Calculated shear modulus, formation energy and Poisson's ratio of crystals of space group P-3m1 that contain nitrogen

This entry covers 12 crystals of space group P-3m1 that contain nitrogen. Their shear modulus, formation energy and Poisson's ratio were calculated with MACE-MPA-0, using MACE.

| crystal | shear modulus (GPa) | formation energy (eV/atom) | Poisson's ratio |
|---|---|---|---|
| NbMo2N3 | 183.21 | -0.565 | 0.292 |
| Nb2SiN3 | 136.38 | -0.707 | 0.296 |
| TaNb2CN2 | 86.40 | -0.853 | 0.382 |
| Zr2SiN3 | 93.38 | -1.066 | 0.329 |
| ZrNb2CN2 | 110.82 | -1.092 | 0.319 |
| TiNb2CN2 | 136.36 | -1.104 | 0.301 |
| HfNb2CN2 | 122.02 | -1.139 | 0.302 |
| Hf2CN4 | 38.89 | -1.178 | 0.385 |
| TiVN2 | 140.44 | -1.253 | 0.297 |
| Ti5NbN6 | 155.72 | -1.653 | 0.248 |
| GdY2N3 | 115.48 | -1.712 | 0.208 |
| Y2ScN3 | 133.14 | -1.771 | 0.195 |

Crystals with a higher Poisson's ratio mostly have a lower shear modulus. The tendency has exceptions. Compare TiVN2 with GdY2N3. The Poisson's ratio of TiVN2 is higher, at 0.297 versus 0.208. Its shear modulus, at 140.44 GPa versus 115.48 GPa, is higher all the same. The mean shear modulus is 98.90 GPa for the 5 crystals that contain carbon. It is 136.82 GPa for the remaining ones.